## Results for crystals of three elements: elastic constant C11 and density

For 8 crystals of three elements, the table reports the elastic constant C11 and density as calculated with PBE in VASP. The volumes that PBE gives usually exceed the measured ones slightly, so the densities fall slightly short.

```
crystal         structure  C11 (GPa)  density (g/cm³)
AlGa2P3             I-4m2      153.8            3.439
CsRbCl2            P4/mmm       35.7            3.471
Si4GeC5             I-4m2      474.6            3.759
KZnF3    cubic perovskite      117.2            3.800
Cu4SO               P-43m       93.0            5.088
GeSiO3   cubic perovskite      317.5            5.249
Ba2SnO4            I4/mmm      169.4            6.335
TaCdSe2             P-6m2      107.0            7.787
```

The elastic constant C11 and the density show no clear relation in this table.